Computed minimum direct gap and mean nearest-neighbour distance across films with (100) faces

For 13 films with (100) faces, the table gives minimum direct gap and mean nearest-neighbour distance. The values come from PBEsol calculations that I run in VASP 6.6.1.

```
crystal         crystal structure                     film  minimum direct gap (eV)  mean nearest-neighbour distance (Å)
KCdSb(100)                 P4/nmm                    4.8 Å                      0.6                                 3.03
MgZnO2(100)                  Pmmn                    7.5 Å                      0.6                                 2.05
Al5As4P(100)                  I-4                   17.8 Å                      0.6                                 2.42
AlIn2As3(100)               I-4m2                   10.5 Å                      0.9                                 2.54
AlGa2P3(100)                   C2                   17.3 Å                      1.0                                 2.35
MgZnHgTe3(100)               Imm2                    4.5 Å                      1.7                                 2.66
LiGaO2(100)                Pna2_1                    8.1 Å                      2.0                                 1.81
NaNO2(100)                   Imm2                    8.9 Å                      2.4                                 1.55
ZrTiO4(100)                  C2/m                    5.1 Å                      2.5                                 1.96
HfTiO4(100)               P-42_1m                    7.1 Å                      2.6                                 1.90
AlGaO3(100)                  C2/m                   17.5 Å                      3.1                                 1.84
NbAlO4(100)                  C2/m                   11.6 Å                      3.4                                 1.86
Al3GaO6(100)                    –  12 Å, Ga at the surface                      3.8                                 1.80
```

Compare LiGaO2(100) and Al3GaO6(100). Their mean nearest-neighbour distance is nearly equal, 1.81 Å against 1.80 Å, yet the minimum direct gap is 2.0 eV for the one and 3.8 eV for the other. The mean nearest-neighbour distance and the minimum direct gap mostly run against each other. A larger mean nearest-neighbour distance usually comes with a smaller minimum direct gap. Against this tendency, MgZnHgTe3(100) has a larger mean nearest-neighbour distance than MgZnO2(100) (2.66 Å against 2.05 Å) and yet a larger minimum direct gap (1.7 eV against 0.6 eV). Of the crystals in the table, 8 contain oxygen. Their mean minimum direct gap is 2.5 eV, against 1.0 eV for the others.